Computed density, formation energy and band gap for crystals of space group R-3c that contain oxygen

We used VASP with PBEsol to calculate the density, formation energy and band gap of 8 crystals of space group R-3c that contain oxygen. The table shows the values. Mean atomic masses are taken from the formulas, not from the calculations.

| crystal | density (g/cm³) | formation energy (eV/atom) | mean atomic mass (u) | band gap (eV) |
|---|---|---|---|---|
| HfHgO3 | 11.03 | -2.2790 | 85.42 | 1.4 |
| Zn3AuSbO6 | 7.32 | -1.0214 | 55.53 | 0.0 |
| Ba4PtO6 | 7.32 | -2.2013 | 76.40 | 1.7 |
| Sr4PtO6 | 6.62 | -2.3706 | 58.32 | 2.2 |
| SrNbO3 | 5.88 | -2.9769 | 45.70 | 0.0 |
| Ca4PtO6 | 5.40 | -2.4616 | 41.04 | 2.4 |
| LiMoO3 | 4.88 | -2.1435 | 30.18 | 0.0 |
| K6Br4O | 2.70 | -1.6537 | 51.84 | 1.8 |

- HfHgO3 has the highest density, at 11.03 g/cm³, and K6Br4O the lowest, at 2.70 g/cm³.
- In general, a higher mean atomic mass goes with a higher density, with some exceptions.
- For K6Br4O and Ca4PtO6 the order is not as expected. K6Br4O has a higher mean atomic mass (51.84 u against 41.04 u) and a lower density (2.70 g/cm³ against 5.40 g/cm³).
- The atoms of K6Br4O are heavier than those of Ca4PtO6, yet K6Br4O is less dense. The reason is the space they occupy. The volume per atom is 31.9 Å³ for K6Br4O and 12.6 Å³ for Ca4PtO6.